### Computed volume per atom, elastic constant C11, elastic constant C33 and elastic constant C44 across crystals that contain zirconium

Calculated with EAM in LAMMPS, the volume per atom, elastic constant C11, elastic constant C33 and elastic constant C44 of 8 crystals that contain zirconium are collected in the table below.

| crystal | volume per atom (Å³) | C11 (GPa) | C33 (GPa) | C44 (GPa) |
|---|---|---|---|---|
| ZrTiCu2 (P4mm) | 15.3 | 201.5 | 145.27 | 75.58 |
| ZrTaCu2 (P4mm) | 15.4 | 227.6 | 160.99 | 75.57 |
| ZrPt8 (I4/mmm) | 16.0 | 248.9 | 235.55 | 40.38 |
| Zr2FeAu3 (R-3m) | 18.1 | 250.6 | 201.70 | 35.45 |
| ZrTiTa12 (R-3) | 18.3 | 271.9 | 287.45 | 55.70 |
| ZrAl3 (I4/mmm) | 18.5 | 69.6 | 66.67 | 8.99 |
| Zr2Ta3 (R-3m) | 19.8 | 240.2 | 236.12 | 49.11 |
| Zr4CoAu (I422) | 20.5 | 125.5 | 157.71 | 33.27 |

- The volume per atom ranges from 15.3 Å³ for ZrTiCu2 to 20.5 Å³ for Zr4CoAu.
- As the elastic constant C44 increases, the volume per atom mostly decreases.
- ZrTiTa12 and ZrPt8 run against this tendency: ZrTiTa12 has the higher elastic constant C44 (55.70 GPa against 40.38 GPa), yet its volume per atom is larger, 18.3 Å³ against 16.0 Å³.
- The comparison of Zr2Ta3 with Zr2FeAu3 gives one more exception. Although Zr2Ta3 has the higher elastic constant C44 (49.11 GPa against 35.45 GPa), its volume per atom is larger than that of Zr2FeAu3 (19.8 Å³ against 18.1 Å³).